## Crystals with the rock-salt structure, calculated formation energy, lattice parameter a, Fermi velocity and density

For 10 crystals with the rock-salt structure, the formation energy, lattice parameter a, Fermi velocity and density were calculated at the RPBE level in SIESTA 5.4.2. The results are tabulated below.

| crystal | formation energy (eV/atom) | a (Å) | mean Fermi velocity (×10⁵ m/s) | density (g/cm³) |
|---|---|---|---|---|
| GaAs | -0.03 | 5.4856 | 8.8 | 5.8 |
| TiGe | -0.41 | 5.2729 | 3.5 | 5.5 |
| HfN | -1.74 | 4.5768 | 10.6 | 13.3 |
| TiN | -1.76 | 4.2765 | 6.9 | 5.3 |
| VN | -1.00 | 4.1524 | 4.1 | 6.0 |
| ZrC | -0.95 | 4.7321 | 5.4 | 6.5 |
| NiSi | 0.10 | 4.7934 | 7.7 | 5.2 |
| TiSi | -0.41 | 5.1365 | 3.4 | 3.7 |
| NbN | -1.00 | 4.4494 | 8.2 | 8.1 |
| InS | -0.41 | 5.7945 | 7.1 | 5.0 |

A higher formation energy mostly went together with a larger lattice parameter a. The trend did not hold for NiSi compared with InS. Although NiSi had the higher formation energy (0.10 eV/atom versus -0.41 eV/atom), its lattice parameter a (4.7934 Å) was smaller than that of InS (5.7945 Å).